## The density of states near the Fermi level and distance to the site's neighbours of point defects in crystals that contain hafnium

For 7 point defects in crystals that contain hafnium, the density of states near the Fermi level and distance to the site's neighbours come from calculations with PBEsol in the unnamed code. The table collects them.

```
crystal,crystal structure,defect,DOS within 0.4 eV of the Fermi level (states/eV per atom),mean distance to neighbours (Å)
ZrHfMo4,F-43m,25% W,0.56,2.668
Hf3Ge2,P4/mbm,"V-doped, cell of 30 atoms",0.61,2.686
Hf4BiAsP2,P-6m2,"Y-doped, cell of 32 atoms",0.36,2.645
Hf2WMoO10,Cm,5% N,0.13,2.072
HfSe2,–,"12.5% P, sheet",0.27,2.479
HfNiSi2,Pmn2_1,25% Pd,0.31,2.517
HfFe2,cubic Laves,12.5% Zr,0.89,2.894
```

Each step up in density of states near the Fermi level is also a step up in distance to the site's neighbours. The two orders match fully. The highest density of states near the Fermi level belongs to HfFe2 with 12.5% Zr, at 0.89 states/eV per atom. The lowest belongs to Hf2WMoO10 with 5% N, at 0.13 states/eV per atom.